### Fermi velocity and density of states near the Fermi level of crystals of space group R-3m

For this report, 12 crystals of space group R-3m were studied. Their Fermi velocity and density of states near the Fermi level, as calculated with PBEsol in FLEUR, are shown in the table. A separate method, r2SCAN, was used to relax the crystal structures before these calculations were made. It should be said that the mean atomic mass is taken from the formula and not from the calculations.

```
crystal  mean atomic mass (u)  mean Fermi velocity (×10⁵ m/s)  DOS within 0.2 eV of the Fermi level (states/eV per atom)
Au                     196.97                            12.6                                                      0.299
ZrTaC2                  74.05                             7.1                                                      0.290
Sc2GeTe                 72.54                             5.6                                                      0.189
MgSn                    71.51                            12.1                                                      0.319
HfVN2                   64.36                             4.4                                                      0.479
ZrNbC2                  52.04                             6.2                                                      0.324
ZrTiN2                  41.78                             6.7                                                      0.400
ZrVC2                   41.55                             4.0                                                      0.451
Si3Ge                   39.22                             8.3                                                      0.451
Ti2AlC                  33.68                             3.9                                                      0.377
Si3C                    24.07                             6.9                                                      0.401
Li                       6.94                             7.7                                                      0.492
```

For this set of crystals, the mean atomic mass does not follow the Fermi velocity in any obvious way. For ZrVC2 4.0 ×10⁵ m/s, ZrNbC2 6.2 ×10⁵ m/s, ZrTaC2 7.1 ×10⁵ m/s, where only one element is replaced by the next one down its group, the Fermi velocity goes up with each step.